**Minimum direct gap and electron affinity of films with (110) faces**

VASP calculations with r2SCAN gave the minimum direct gap and electron affinity of the 10 films with (110) faces set out in the table. The geometries used here come from an earlier relaxation with PBEsol.

| crystal | crystal structure | film | minimum direct gap (eV) | electron affinity (eV) |
|---|---|---|---|---|
| LiAsSe2(110) | C2/m | 16.2 Å | 0.3 | 4.8 |
| TiSnS4(110) | Imma | 7.5 Å | 0.8 | 5.5 |
| BP(110) | zinc blende | 14.4 Å | 1.7 | 5.1 |
| LiGaS2(110) | Pna2_1 | 10.1 Å | 2.3 | 3.2 |
| Ba2PtH6(110) | Cmce | 8.2 Å | 2.5 | 1.5 |
| ZnS(110) | zinc blende | 9.5 Å | 3.0 | 3.3 |
| CsTlICl(110) | P4mm | 10.2 Å | 3.2 | 1.9 |
| BN(110) | zinc blende | 19.1 Å | 3.7 | 3.8 |
| PbCl2(110) | fluorite | 12.2 Å | 3.8 | 3.1 |
| KF(110) | rock salt | 9.4 Å | 5.5 | 0.4 |

- The electron affinity is largest for TiSnS4(110) (5.5 eV) and smallest for KF(110) (0.4 eV).
- On the whole, crystals with a larger electron affinity have a smaller minimum direct gap. The tendency is not without exceptions.
- Compare BN(110) and Ba2PtH6(110). Although BN(110) has the larger electron affinity (3.8 eV, with 1.5 eV for Ba2PtH6(110)), its minimum direct gap is larger, at 3.7 eV against 2.5 eV.